Outward shift of the neighbours, maximum gap near the Fermi level, defect formation energy and maximum shift of a host atom of point defects in crystals that contain aluminium from calculation

Here you find 12 point defects in crystals that contain aluminium with their outward shift of the neighbours, maximum gap near the Fermi level, defect formation energy and maximum shift of a host atom, each calculated with PBE in the unnamed code.

| crystal | crystal structure | defect | mean outward shift of neighbours (Å) | max. gap near the Fermi level (eV) | defect formation energy (eV) | max. shift of a host atom (Å) |
|---|---|---|---|---|---|---|
| AlGaIn2N4 | I-4 | Al-on-Ga antisite, cell of 32 atoms | -0.056 | 0.9 | -1.824 | 0.06 |
| ScAl3O6 | R3 | Sc-on-Al antisite (site 1 of 3), cell of 40 atoms | 0.118 | 4.9 | -0.600 | 0.15 |
| AlGaBAs3 | P3m1 | Al-on-Ga antisite, cell of 24 atoms | -0.003 | 0.2 | -0.248 | 0.01 |
| AlGaCu2S4 | I-4 | Cu-on-Al antisite, cell of 32 atoms | 0.001 | 1.1 | 2.307 | 0.09 |
| GaAlP2 | P-4m2 | P-on-Ga antisite, cell of 32 atoms | 0.039 | 0.6 | 2.596 | 0.04 |
| Al3GaO6 | R3 | Ga-on-Al antisite (site 2 of 3), cell of 70 atoms | 0.057 | 4.5 | 3.050 | 0.08 |
| YAlO3 | Pnma | Al-on-Y antisite, cell of 40 atoms | -0.086 | 4.9 | 3.496 | 0.47 |
| ScAlGa6O12 | P1 | O vacancy (site 11 of 12), cell of 39 atoms | -0.049 | 1.9 | 4.279 | 0.39 |
| AlGa3O6 | R3 | O vacancy (site 2 of 2), cell of 39 atoms | -0.062 | 2.3 | 4.931 | 0.49 |
| Al5HO8 | P6_3mc | O vacancy (site 2 of 4), cell of 27 atoms | -0.029 | 2.8 | 6.539 | 0.16 |
| AlGaIn2O6 | P-6m2 | In vacancy, cell of 39 atoms | 0.172 | 1.6 | 8.377 | 0.18 |
| Al2GaInO6 | R3 | Al vacancy (site 2 of 2), cell of 39 atoms | 0.208 | 2.6 | 11.495 | 0.41 |

Of all entries, the O vacancy in AlGa3O6 shows the largest maximum shift of a host atom (0.49 Å) and the Al-on-Ga antisite in AlGaBAs3 the smallest (0.01 Å). You can see a tendency for the defect formation energy to be higher where the maximum shift of a host atom is larger. The Sc-on-Al antisite in ScAl3O6 does not fit this tendency: its maximum shift of a host atom is larger than that of the P-on-Ga antisite in GaAlP2 (0.15 Å against 0.04 Å), yet its defect formation energy is lower, -0.600 eV against 2.596 eV. If you average the maximum shift of a host atom over the 8 crystals that contain oxygen, you get 0.29 Å. For the remaining crystals you get 0.05 Å.

The defect energies assume neutral defects and atoms exchanged with the pure elements.